# Crystals of space group I-42m and their formation energy, volume per atom and density

The following table contains calculated values: the formation energy, volume per atom and density of 17 crystals of space group I-42m, obtained with SevenNet-l3i5 in SevenNet.

```
crystal      formation energy (eV/atom)  volume per atom (Å³)  density (g/cm³)
Cu2HgSnS4                         -0.30                21.938            5.437
CdCu2SnSe4                        -0.38                25.377            5.514
HfSn3Se8                          -0.41                26.199            6.161
TiCu2HgS4                         -0.58                20.625            5.070
La4FeRu3Si4                       -0.75                21.224            6.696
BaSrPb2S6                         -0.93                29.411            4.696
KAg2AsO4                          -1.02                16.229            5.036
Rb3NbO8                           -1.35                17.870            3.696
KScNb2O6                          -2.48                12.531            4.848
KYNb2O6                           -2.56                13.015            5.229
LaAl2SbO6                         -2.61                10.936            6.235
KLaNb2O6                          -2.65                13.420            5.689
ZrHf2SnO8                         -2.96                11.627            8.270
KLaZr2O6                          -3.13                14.316            5.295
LuYAl2O6                          -3.27                10.149            6.771
Zr3HfO8                           -3.35                11.636            6.899
ZrHf3O8                           -3.45                11.386            9.172
```

Cu2HgSnS4 shows the highest formation energy in the table (-0.30 eV/atom), while the lowest belongs to ZrHf3O8 (-3.45 eV/atom). On the whole, the crystals with the larger volume per atom are also those with the higher formation energy.

BaSrPb2S6 and Cu2HgSnS4 form an exception: with volume per atom values of 29.411 Å³ and 21.938 Å³, the formation energy of BaSrPb2S6 (-0.93 eV/atom) is lower than that of Cu2HgSnS4 (-0.30 eV/atom). Likewise, KLaZr2O6 has a larger volume per atom than KScNb2O6, 14.316 Å³ as opposed to 12.531 Å³, but its formation energy of -3.13 eV/atom is lower than that of KScNb2O6, which is -2.48 eV/atom. The formation energy decreases at every step of the series KScNb2O6 -2.48 eV/atom, KYNb2O6 -2.56 eV/atom, KLaNb2O6 -2.65 eV/atom, in which one element is replaced by the next one down its group. The 11 crystals that contain oxygen have a mean formation energy of -2.62 eV/atom, while the others have one of -0.56 eV/atom.